We calculated the longitudinal speed of sound and band gap of 9 crystals of space group C2/m. The method was PBEsol. The program was the unnamed code. The results are collected in the table below.

```json
[
  {"crystal": "SrCaCd4As4", "longitudinal speed of sound (km/s)": 3.990, "band gap (eV)": 0.21},
  {"crystal": "Ni2BC", "longitudinal speed of sound (km/s)": 6.933, "band gap (eV)": 0.00},
  {"crystal": "Lu2Pb2O7", "longitudinal speed of sound (km/s)": 4.010, "band gap (eV)": 1.06},
  {"crystal": "Nb3WO8", "longitudinal speed of sound (km/s)": 7.642, "band gap (eV)": 0.00},
  {"crystal": "InCuSe2", "longitudinal speed of sound (km/s)": 3.842, "band gap (eV)": 0.00},
  {"crystal": "LiCu7O4", "longitudinal speed of sound (km/s)": 4.584, "band gap (eV)": 0.93},
  {"crystal": "Mg2V2O7", "longitudinal speed of sound (km/s)": 7.159, "band gap (eV)": 2.49},
  {"crystal": "Co2Ni4Pt3", "longitudinal speed of sound (km/s)": 5.231, "band gap (eV)": 0.00},
  {"crystal": "CoRuSi4", "longitudinal speed of sound (km/s)": 7.080, "band gap (eV)": 0.00}
]
```

Does the longitudinal speed of sound depend on the band gap here? The table gives no clear sign of it. Let us start with the longitudinal speed of sound. Nb3WO8 has the highest longitudinal speed of sound in the table, at 7.642 km/s. InCuSe2 has the lowest, at 3.842 km/s.